For 14 crystals that contain copper, we calculated elastic constant C12 and density with SevenNet-0 as implemented in SevenNet 0.13.0, and the results are collected below.

```
crystal             C12 (GPa)  density (g/cm³)
Zn4CuRu (P6/mmm)       120.22            8.570
MgCu3O4 (P3m1)         121.87            4.909
Ta2Cu3Ag (P3m1)        162.88           11.810
ScGaCu2O4 (P-3m1)       82.15            5.184
Cs2CuAsBr6 (Fm-3m)      36.23            4.574
Cu4Ag5 (I4/mmm)         72.13            9.540
ZnCu2PbS4 (I-42m)       59.94            5.159
SrScCu10 (P6/mmm)       78.82            7.090
AlNiCu2 (F-43m)        151.90            7.369
MnAl4Cu (I422)          81.41            4.132
LaCuC2O6 (R-3)         135.93            4.410
Al2NiCuPt (P3m1)       123.36            8.315
ScGaCuC2 (P-4m2)       166.07            5.022
HfCu2Si2 (I4/mmm)      134.76            8.437
```

Knowing the elastic constant C12 of a crystal here tells you little about its density. The highest elastic constant C12 in the table belongs to ScGaCuC2 (166.07 GPa), the lowest to Cs2CuAsBr6 (36.23 GPa).